The table gives density and lattice parameter a of 16 crystals with the Heusler structure. These are calculated values, obtained with SevenNet-l3i5 in SevenNet.

```
crystal,density (g/cm³),a (Å)
Li2InCd,5.32,6.7030
LiMg2Pt,6.23,6.4419
LiGa2Ni,6.57,5.9186
VAlCo2,6.82,5.7561
LiGa2Pd,7.06,6.1970
Co2NiGe,8.94,5.6994
LiRh2Sn,9.18,6.2136
TiPd2Sn,9.29,6.4727
MnPd2Sb,9.55,6.4717
Ni2AgSn,9.59,6.1985
LiGa2Pt,9.61,6.1789
TaAlCo2,10.25,5.9554
LiLu2Pt,11.22,6.8879
Mn2FeIr,11.66,5.8861
Ni2ReSn,12.41,6.0922
MgIr2Sn,13.56,6.3692
```

The lattice parameter a of LiLu2Pt is the largest in the set (6.8879 Å). The lattice parameter a of Co2NiGe is the smallest (5.6994 Å). There is no clear trend between the lattice parameter a and the density here. LiGa2Ni (5.9186 Å) and TaAlCo2 (5.9554 Å) are close in lattice parameter a. Their density values, 6.57 g/cm³ and 10.25 g/cm³, are well apart.